**Crystals that contain fluorine and their band gaps**

Listed here are 16 crystals that contain fluorine together with their band gaps. The calculations used PBEsol as implemented in Quantum ESPRESSO. The mean atomic mass follows directly from each formula and is not a result of the calculations.

| crystal | structure | mean atomic mass (u) | band gap (eV) |
|---|---|---|---|
| V2F | Fmmm | 40.3 | 0.00 |
| LiAgF | C2/m | 44.6 | 0.00 |
| KAl2AgF8 | Cmmm | 29.4 | 3.15 |
| RbO3F | R3m | 30.5 | 2.37 |
| NaMgF3 | Pnma | 20.9 | 6.88 |
| Ba2Mn2Se2OF2 | I4/mmm | 66.3 | 0.00 |
| NbPF | Cmmm | 47.6 | 0.00 |
| LaAgF4 | P-6m2 | 53.8 | 2.44 |
| BiF3 | Pnma | 66.5 | 5.06 |
| SrZnH2F2 | Cmmm | 32.2 | 0.58 |
| Cs3TeF | Pm-3m | 109.1 | 2.26 |
| Fe2PF | R-3m | 40.4 | 0.00 |
| NbSbF | R3m | 77.9 | 0.00 |
| Ca2NF | P-3m1 | 28.3 | 1.67 |
| AgBiF4 | Cmmm | 65.5 | 1.44 |
| LiIn2F6 | P321 | 39.0 | 0.00 |

Mean atomic mass does not follow band gap in any clear way here.